Band gaps of crystals of space group P1

The band gaps in the following table were computed in VASP with SCAN, for 9 crystals of space group P1. These values were computed on structures that had already been relaxed with PBE. The mean atomic mass in the table is not a result of the calculations. It follows directly from the formula.

```
crystal         mean atomic mass (u)  band gap (eV)
Zn4Si2GeSnN8                    38.8           2.24
CsCrAsPTe7                     107.6           0.40
Zr2HfGeO8                       46.8           4.45
Sc2GaInN4                       41.3           2.08
Al5GaIn6As2P10                  56.4           1.46
Si2GeSnO8                       31.3           3.82
Ga2In2SbN3                      66.6           0.00
AlGa2In3AsP5                    61.7           1.04
In4As2PN                        81.8           0.00
```

The band gap and the mean atomic mass mostly move in opposite directions here: when the band gap is larger, the mean atomic mass tends to be lower. Zr2HfGeO8 and Zn4Si2GeSnN8 go against this. The band gap of Zr2HfGeO8 is larger (4.45 eV against 2.24 eV), but its mean atomic mass is higher than that of Zn4Si2GeSnN8 (46.8 u against 38.8 u). The 3 crystals that contain germanium have a mean band gap of 3.50 eV, the others one of 0.83 eV.